The table below lists the density of states near the Fermi level and distance to the site's neighbours of 8 point defects in crystals that contain indium, calculated with LDA in CP2K.

```
crystal,crystal structure,defect,DOS within 0.4 eV of the Fermi level (states/eV per atom),mean distance to neighbours (Å)
Al2InPN2,P3m1,12.5% C,0.1,2.0501
GaIn2Te2Se,P3m1,25% Pb,0.4,3.1597
VInP2I2,P-6m2,"Te-doped, cell of 24 atoms",0.5,2.8621
InBi,zinc blende,"Hg-doped, cell of 32 atoms",0.2,2.8337
In3AsPN,P3m1,"C-doped, cell of 24 atoms",0.1,2.1612
GaInSbN,P3m1,11.1% Sn,0.2,2.0960
GaInSbP,P3m1,"Pb-doped, cell of 36 atoms",0.2,2.7176
In4CuAg,I422,25% Ge,0.3,3.1936
```

There is a general tendency for the density of states near the Fermi level and the distance to the site's neighbours to rise together, though not in every case. This does not hold for Te-doped VInP2I2 and In4CuAg with 25% Ge. Although Te-doped VInP2I2 has a higher density of states near the Fermi level, 0.5 states/eV per atom against 0.3 states/eV per atom, its distance to the site's neighbours of 2.8621 Å is smaller than the 3.1936 Å of In4CuAg with 25% Ge. For the 3 crystals that contain nitrogen, the average density of states near the Fermi level is 0.1 states/eV per atom. For all the others it is 0.3 states/eV per atom.